### Computed work function and density of states near the Fermi level for a set of films with (001) faces

The table below gives the work function and density of states near the Fermi level for 13 films with (001) faces. All values were obtained from PW91 calculations carried out in GPAW. Structural relaxation had been carried out separately with PBE before the properties were computed.

| crystal | crystal structure | film | work function (eV) | DOS within 0.2 eV of the Fermi level (states/eV per atom) |
|---|---|---|---|---|
| HfN(001) | rock salt | 9.1 Å | 2.32 | 0.5 |
| TiN(001) | rock salt | 6.4 Å | 2.95 | 0.4 |
| TiSi2(001) | – | 9 Å, Ti at the surface | 3.69 | 0.8 |
| HfTiC2(001) | – | 9 Å, Hf at the surface | 3.92 | 0.2 |
| ZrNi(001) | Cmcm | 12.2 Å | 3.92 | 0.8 |
| TiMoC2(001) | – | 9 Å, Mo at the surface | 3.93 | 0.6 |
| YScSb2(001) | – | 12 Å, Y at the surface | 4.14 | 0.2 |
| AuSn4(001) | Ccce | 13.1 Å | 4.16 | 0.5 |
| MnSi(001) | P2_13 | 4.5 Å | 4.43 | 0.6 |
| Co(001) | fcc | 7.0 Å | 4.64 | 1.2 |
| Ta2Mo(001) | Fmmm | 20.4 Å | 4.70 | 1.0 |
| Rh(001) | fcc | 5.7 Å | 4.98 | 1.6 |
| Pt4Ir(001) | I4/m | 3.9 Å | 5.84 | 1.6 |

- With a work function of 5.84 eV, Pt4Ir(001) stands at the upper end of the range, while HfN(001), at 2.32 eV, marks the lower end.
- A higher density of states near the Fermi level is, for most of the crystals, accompanied by a larger work function.
- Comparing TiSi2(001) and YScSb2(001) shows a deviation from this behaviour, since TiSi2(001) combines a higher density of states near the Fermi level (0.8 states/eV per atom against 0.2 states/eV per atom) with a work function that is smaller (3.69 eV against 4.14 eV).
- A similar inversion also appears for ZrNi(001) relative to AuSn4(001): its density of states near the Fermi level is higher (0.8 states/eV per atom against 0.5 states/eV per atom), while its work function of 3.92 eV is smaller than the value of 4.16 eV obtained for AuSn4(001).